The table below lists the maximum atomic spin moment, distance to the site's neighbours and change in volume per atom of 6 point defects in crystals that contain tellurium, all calculated with r2SCAN in VASP.

```
crystal   crystal structure                      defect  max. spin moment of an atom (μB)  mean distance to neighbours (Å)  change in volume (%)
ZnCdTe2                P3m1                    11.1% In                              0.19                            2.923                   0.9
MnCd3Te4               Pmm2  Bi-doped, cell of 32 atoms                              4.38                            2.845                   0.2
MgTe               wurtzite  Mo-doped, cell of 48 atoms                              3.07                            2.810                   0.0
CdTe               wurtzite  Fe-doped, cell of 36 atoms                              3.40                            2.663                  -1.2
Mg4Te3Se              P-4m2   P-doped, cell of 32 atoms                              0.31                            2.577                  -0.3
GeSnTeS                 R3m  Al-doped, cell of 28 atoms                              0.14                            2.345                  -1.3
```

Change in volume per atom and distance to the site's neighbours broadly go together here: a larger change in volume per atom usually comes with a larger distance to the site's neighbours. Compare P-doped Mg4Te3Se and Fe-doped CdTe. Although P-doped Mg4Te3Se has the larger change in volume per atom (-0.3 %, with -1.2 % for Fe-doped CdTe), its distance to the site's neighbours is smaller, at 2.577 Å against 2.663 Å.